### Calculated Debye temperature, longitudinal speed of sound and density of crystals of space group R-3m

Calculations with PBE in the unnamed plane-wave code supplied the Debye temperature, longitudinal speed of sound and density shown below for 9 crystals of space group R-3m. The mean atomic mass requires no calculation beyond the formula itself.

```
crystal      elastic Debye temperature (K)  mean atomic mass (u)  longitudinal speed of sound (km/s)  density (g/cm³)
Sn2SeS3                                255                    69                                 3.9              4.5
Cs4TiGeCl12                            124                    60                                 2.2              3.0
Ta2VB6                                 736                    53                                 7.6             10.0
Y2CN                                   487                    51                                 6.6              5.4
Zn2Cr3AlS8                             431                    41                                 6.2              3.7
AgHF2                                  152                    37                                 3.3              4.1
ScGaN2                                 613                    36                                 7.6              5.6
GaAlN2                                 847                    31                                 8.9              5.7
MgS2                                   348                    29                                 6.0              2.3
```

Of the crystals listed, GaAlN2 has the highest Debye temperature, at 847 K, and Cs4TiGeCl12 the lowest, at 124 K. There is a general tendency for the Debye temperature to be higher in crystals with a higher longitudinal speed of sound. Among the entries, 3 crystals contain nitrogen. Their mean Debye temperature is 649 K, while that of the others is 341 K.